**Volume per atom, elastic constant C33 and elastic constant C11 for a set of crystals that contain sulfur**

The following table gives the calculated volume per atom, elastic constant C33 and elastic constant C11 for each of 14 crystals that contain sulfur. All values were obtained with PET-OMat-S+D3(BJ) in UPET.

```
crystal,volume per atom (Å³),C33 (GPa),C11 (GPa)
WS2 (P6_3/mmc),17.633,60.1,231
MoSeS (P-3m1),18.582,58.1,189
Ge3SeS5 (P3m1),20.236,40.9,135
LuVS4 (I4_1/amd),22.518,126.8,125
ZrSeS (P3m1),23.167,48.9,122
GeSeS (P6_3mc),21.151,36.7,113
SnSeS (P-3m1),24.081,18.3,104
InS (P6_3/mmc),26.324,44.8,75
Ga4Te3S (P3m1),27.790,30.1,75
Hg2SeS (P3m1),27.696,83.4,72
Hg5TeSe2S2 (R3m),29.124,78.9,63
Ba3Se2S (P-6m2),34.851,78.2,60
Na3AsS4 (P-42_1c),20.902,40.0,48
BaBeS2 (P3m1),24.883,134.8,33
```

In this table, the elastic constant C33 and the volume per atom show no clear relation to each other.